**Calculated volume per atom, density and minimum direct gap of crystals that contain aluminium**

Listed below are 9 crystals that contain aluminium together with their volume per atom, density and minimum direct gap, as calculated in Quantum ESPRESSO at the AM05 level. Unlike the other columns, the mean atomic mass is fixed by the formula and was not computed.

| crystal | structure | mean atomic mass (u) | volume per atom (Å³) | density (g/cm³) | minimum direct gap (eV) |
|---|---|---|---|---|---|
| LaAl2BiO6 | P4/mmm | 50 | 10.71 | 7.72 | 3.20 |
| AlInO3 | I4/mcm | 38 | 9.96 | 6.33 | 0.85 |
| SrZrAl2O6 | P4/mmm | 33 | 10.06 | 5.43 | 2.32 |
| YAlN2 | P4/mmm | 36 | 11.97 | 4.99 | 0.41 |
| Sc3AlN4 | C2/m | 27 | 10.52 | 4.30 | 1.27 |
| Sc2AlN3 | P-3m1 | 26 | 10.24 | 4.30 | 1.77 |
| AlGaIn2S6 | P-6m2 | 52 | 20.75 | 4.15 | 0.33 |
| LiAlO2 | R-3m | 16 | 8.14 | 3.36 | 6.36 |
| GaAlP2 | P3m1 | 40 | 20.34 | 3.24 | 1.62 |

The volume per atom ranges from 8.14 Å³ for LiAlO2 up to 20.75 Å³ for AlGaIn2S6. There is a tendency, rather than a strict rule, for a higher mean atomic mass to accompany a larger volume per atom.

The trend does not hold for AlInO3 and Sc3AlN4. Although the mean atomic mass of AlInO3 is higher (38 u against 27 u), its volume per atom of 9.96 Å³ is smaller than the 10.52 Å³ of Sc3AlN4. If we separate out the 4 crystals that contain oxygen, their mean volume per atom comes to 9.72 Å³, compared with 14.76 Å³ for the rest.